This table reports the volume per atom and band gap of 14 crystals of space group P3_121 that contain oxygen, calculated with PBEsol using VASP 6.6.1. No calculation is involved in the mean atomic mass, which follows from the composition given by the formula.

```
crystal	mean atomic mass (u)	volume per atom (Å³)	band gap (eV)
CO2	14.67	7.17	6.077
BPO4	17.63	9.69	7.062
CaLi2SiO4	18.25	10.61	4.821
SiO2	20.03	12.90	5.696
Al2O3	20.39	12.23	3.558
SrLi2SiO4	24.20	11.26	4.686
GeO2	34.88	13.62	3.367
AlSbO4	35.46	15.34	2.640
ZrO2	41.07	25.13	4.696
AlBiO4	49.99	15.33	1.189
In2O3	55.53	12.25	0.269
BaCoO2	57.07	15.97	0.000
BaZnO2	58.68	16.75	2.310
BaHgO2	92.48	19.66	2.410
```

Crystals with a larger volume per atom tend to have a higher mean atomic mass as well. One deviation concerns AlSbO4 and In2O3, where the volume per atom is larger for AlSbO4 (15.34 Å³, compared with 12.25 Å³ for In2O3) but the mean atomic mass of AlSbO4 (35.46 u) is lower than that of In2O3 (55.53 u). ZrO2 and BaCoO2 provide a further exception: with 25.13 Å³, the volume per atom of ZrO2 is larger than the 15.97 Å³ of BaCoO2, while the mean atomic mass of ZrO2, at 41.07 u, is lower than that of BaCoO2 (57.07 u).